# Point defects in crystals that contain lithium: gap between filled and empty levels and maximum atomic spin moment

The following table gathers the gap between filled and empty levels and maximum atomic spin moment of 17 point defects in crystals that contain lithium. All values come from calculations with HSE06@PBE, carried out in GPAW. Before these calculations were made, the crystal structures had been relaxed with a different method, r2SCAN.

| crystal | crystal structure | defect | gap between filled and empty levels (eV) | max. spin moment of an atom (μB) |
|---|---|---|---|---|
| BaLiF3 | cubic perovskite | F vacancy, cell of 39 atoms | 1.435 | 0.02 |
| LiF | rock salt | Li interstitial, cell of 33 atoms | 2.089 | 0.07 |
| LiBO2 | P2_1/c | Cl-doped, cell of 32 atoms | 2.475 | 0.11 |
| LiGaS2 | Pna2_1 | Li-on-S antisite (site 1 of 2), cell of 32 atoms | 0.702 | 0.15 |
| Li2S | antifluorite | Cd-doped, cell of 48 atoms | 0.776 | 0.16 |
| Li3AsO4 | Pmn2_1 | Cl-doped, cell of 32 atoms | 1.585 | 0.22 |
| Li2PNO2 | Cmc2_1 | 25% C | 2.614 | 0.23 |
| LiGe2N3 | Cmc2_1 | C-doped, cell of 36 atoms | 2.014 | 0.23 |
| LiGaO2 | R-3m | N-doped, cell of 28 atoms | 2.097 | 0.25 |
| LiH2N | I-4 | 25% C | 2.864 | 0.25 |
| LiTaO3 | R3c | 8.33% N | 1.498 | 0.27 |
| LiInS2 | I-42d | 6.25% Sb | 1.025 | 0.29 |
| LiHS | Pmc2_1 | Sb-doped, cell of 24 atoms | 1.067 | 0.29 |
| KLiNb2O6 | C2 | Zr-doped, cell of 30 atoms | 2.660 | 0.29 |
| Li3BrCl2 | Immm | S-doped, cell of 30 atoms | 1.919 | 0.39 |
| Li2ZrTeO6 | R3 | Te vacancy, cell of 39 atoms | 1.566 | 0.49 |
| KLiTa2O6 | R3 | Ta vacancy (site 1 of 2), cell of 29 atoms | 2.370 | 0.67 |

The gap between filled and empty levels ranges from 0.702 eV for the Li-on-S antisite in LiGaS2 up to 2.864 eV for LiH2N with 25% C. Setting the maximum atomic spin moment beside the gap between filled and empty levels, we see no recognizable trend in the values of this table. For the 4 crystals that contain sulfur, the mean gap between filled and empty levels is 0.892 eV, and for all the others it is 2.091 eV.